For this exercise, 8 films with (110) faces were calculated with rev-vdW-DF2 in VASP 6.6.1, and the table gives their ionisation energy, band gap and electron affinity. The structures were not relaxed with the same method: that step was done earlier with PBEsol.

| crystal | crystal structure | film | ionisation energy (eV) | band gap (eV) | electron affinity (eV) |
|---|---|---|---|---|---|
| KH(110) | rock salt | 11.9 Å | 3.6 | 2.24 | 1.3 |
| YAl2N3(110) | Cmc2_1 | 10.0 Å | 4.0 | 1.81 | 2.2 |
| Si(110) | diamond | 3.8 Å, H-capped | 5.3 | 2.17 | 3.1 |
| Pb2TeS(110) | P4/mmm | 6.3 Å | 4.5 | 0.86 | 3.7 |
| ZnSe(110) | zinc blende | 10.0 Å | 5.8 | 1.73 | 4.1 |
| GaAs(110) | zinc blende | 16.1 Å | 5.0 | 0.74 | 4.3 |
| GaP(110) | – | 10 Å, P at the surface | 5.5 | 0.92 | 4.6 |
| ZnSnP2(110) | I-42d | 8.0 Å | 5.3 | 0.64 | 4.7 |

On the whole, the band gap decreases as the electron affinity increases. Not every pair follows this. Although Si(110) has a larger electron affinity than YAl2N3(110) (3.1 eV against 2.2 eV), its band gap is larger (2.17 eV against 1.81 eV). Looking down the band gap column, the largest value belongs to KH(110) (2.24 eV) and the smallest to ZnSnP2(110) (0.64 eV).